# Calculated values of volume per atom and density for crystals of three elements

We calculated the volume per atom and density of 17 crystals of three elements with PET-OMAD-S+D3(BJ), running UPET 0.3.1, and the values are set out in the table below. The mean atomic mass was not a result of the calculations. It followed directly from the formula.

```json
[
  {"crystal": "Mg3ZnO4", "structure": "I4/mmm", "volume per atom (Å³)": 9.240, "mean atomic mass (u)": 25.3, "density (g/cm³)": 4.54},
  {"crystal": "Al5InN6", "structure": "R32", "volume per atom (Å³)": 10.439, "mean atomic mass (u)": 27.8, "density (g/cm³)": 4.42},
  {"crystal": "AlGa2N3", "structure": "I-4m2", "volume per atom (Å³)": 10.887, "mean atomic mass (u)": 34.7, "density (g/cm³)": 5.30},
  {"crystal": "Ca2GeO4", "structure": "I4/mmm", "volume per atom (Å³)": 11.354, "mean atomic mass (u)": 31.0, "density (g/cm³)": 4.53},
  {"crystal": "YSc2N3", "structure": "P-3m1", "volume per atom (Å³)": 11.872, "mean atomic mass (u)": 36.8, "density (g/cm³)": 5.15},
  {"crystal": "TeSeO6", "structure": "C2", "volume per atom (Å³)": 12.865, "mean atomic mass (u)": 37.8, "density (g/cm³)": 4.88},
  {"crystal": "Zr3N2O3", "structure": "Cmc2_1", "volume per atom (Å³)": 13.918, "mean atomic mass (u)": 43.7, "density (g/cm³)": 5.21},
  {"crystal": "B2SbP", "structure": "P-4m2", "volume per atom (Å³)": 14.021, "mean atomic mass (u)": 43.6, "density (g/cm³)": 5.16},
  {"crystal": "CaAl2S4", "structure": "spinel", "volume per atom (Å³)": 20.119, "mean atomic mass (u)": 31.8, "density (g/cm³)": 2.62},
  {"crystal": "Ga3AsP2", "structure": "Imm2", "volume per atom (Å³)": 20.306, "mean atomic mass (u)": 57.7, "density (g/cm³)": 4.72},
  {"crystal": "IrSbTe", "structure": "Pca2_1", "volume per atom (Å³)": 21.274, "mean atomic mass (u)": 147.2, "density (g/cm³)": 11.49},
  {"crystal": "Zn2PBr", "structure": "R3m", "volume per atom (Å³)": 21.964, "mean atomic mass (u)": 60.4, "density (g/cm³)": 4.57},
  {"crystal": "Al4Se3S", "structure": "P3m1", "volume per atom (Å³)": 22.526, "mean atomic mass (u)": 47.1, "density (g/cm³)": 3.47},
  {"crystal": "ZnCdSe2", "structure": "Cm", "volume per atom (Å³)": 24.333, "mean atomic mass (u)": 83.9, "density (g/cm³)": 5.73},
  {"crystal": "Cd4TeS3", "structure": "P-43m", "volume per atom (Å³)": 26.064, "mean atomic mass (u)": 84.2, "density (g/cm³)": 5.36},
  {"crystal": "Cd8Se7S", "structure": "Pm", "volume per atom (Å³)": 26.831, "mean atomic mass (u)": 92.8, "density (g/cm³)": 5.74},
  {"crystal": "Cd2TeSe", "structure": "P-4m2", "volume per atom (Å³)": 30.028, "mean atomic mass (u)": 107.8, "density (g/cm³)": 5.96}
]
```

The density ranged from 2.62 g/cm³ for CaAl2S4 to 11.49 g/cm³ for IrSbTe. In most cases, a crystal with a higher density than another also had a higher mean atomic mass. An exception was found in AlGa2N3 and Zn2PBr. Although the density was higher for AlGa2N3 (5.30 g/cm³) than for Zn2PBr (4.57 g/cm³), the mean atomic mass of AlGa2N3 was lower: 34.7 u against 60.4 u. Although the atoms of Zn2PBr were heavier on average than those of AlGa2N3, Zn2PBr had the lower density. This was because each atom occupied more space, 21.964 Å³ compared with 10.887 Å³, and density is mean atomic mass over volume per atom. The density of AlGa2N3, 5.30 g/cm³, lay close to that of Cd4TeS3, 5.36 g/cm³. Their mean atomic mass, on the other hand, was clearly different: 34.7 u against 84.2 u.